Minimum optical phonon frequency, longitudinal speed of sound and volume per atom across a set of crystals of space group P-6m2

We calculated the minimum optical phonon frequency, longitudinal speed of sound and volume per atom of 11 crystals of space group P-6m2 with r2SCAN, using the unnamed code. The results are shown in the table below. Unlike the other columns, the mean atomic mass needs no calculation of this kind. We can work it out from the formula alone.

| crystal | min. optical phonon at Γ (cm⁻¹) | longitudinal speed of sound (km/s) | volume per atom (Å³) | mean atomic mass (u) |
|---|---|---|---|---|
| Mo2SiC | 190.07 | 7.846 | 12.5 | 58.00 |
| TiNb2CN2 | 135.03 | 8.439 | 10.7 | 45.62 |
| RhRu3 | 124.73 | 6.700 | 13.5 | 101.53 |
| Ta2NbCN2 | 118.76 | 7.045 | 11.0 | 82.47 |
| AlGaIn2O6 | 91.53 | 7.183 | 11.2 | 42.23 |
| ZrHfNb2N4 | 85.11 | 7.409 | 11.2 | 63.94 |
| Cu3Pd3Sn2 | 56.53 | 4.451 | 15.2 | 93.41 |
| RbSr2AsBr2 | 40.31 | 3.371 | 35.5 | 82.57 |
| LaPtSb | -38.64 | 3.725 | 25.6 | 151.92 |
| AlGaIn2S6 | -110.41 | 5.599 | 20.9 | 51.87 |
| AlGaIn2Se6 | -115.81 | 4.256 | 24.6 | 80.02 |

There is a tendency in the table: where the volume per atom is larger, the longitudinal speed of sound is usually lower. It is a tendency, not a strict law, so some crystals may not follow it. We can see an exception when we compare Mo2SiC with Ta2NbCN2. Mo2SiC has the larger volume per atom (12.5 Å³ against 11.0 Å³), and yet its longitudinal speed of sound of 7.846 km/s is higher than the 7.045 km/s of Ta2NbCN2.

Imaginary phonon frequencies are shown in the table as negative numbers. If one appears, we can conclude that the structure is not stable in the form given here.